Results for crystals of three elements: Young's modulus and Debye temperature

We ran MACE-MPA-0 calculations in MACE 0.3.16 for 10 crystals of three elements. The table gives the resulting Young's modulus and Debye temperature for each of them.

```
crystal    structure  Young's modulus (GPa)  elastic Debye temperature (K)
LaNi4Pd         Cmmm                 139.42                         333.08
Ca3MgSe4        Imm2                  38.54                         229.18
Mn2Fe3Co3       Pmmm                 198.67                         452.18
TiTaSi2       Pmc2_1                 238.09                         464.39
NaAg7O4         R-3m                   9.56                          92.87
GaB3P4         P-43m                 160.33                         591.10
Gd3GaO6           R3                 125.59                         345.42
Ni3IrSi4          R3                 167.78                         398.26
Si6SnC         P-42m                  70.11                         353.49
AlCd2Pd           Pm                  54.77                         203.24
```

The Debye temperature is highest for GaB3P4 (591.10 K) and lowest for NaAg7O4 (92.87 K). On the whole, a higher Debye temperature tends to come with a higher Young's modulus. An exception: GaB3P4 has a Debye temperature of 591.10 K and Mn2Fe3Co3 one of 452.18 K, so the Debye temperature of GaB3P4 is higher. Even so, the Young's modulus of GaB3P4 (160.33 GPa) is lower than that of Mn2Fe3Co3 (198.67 GPa).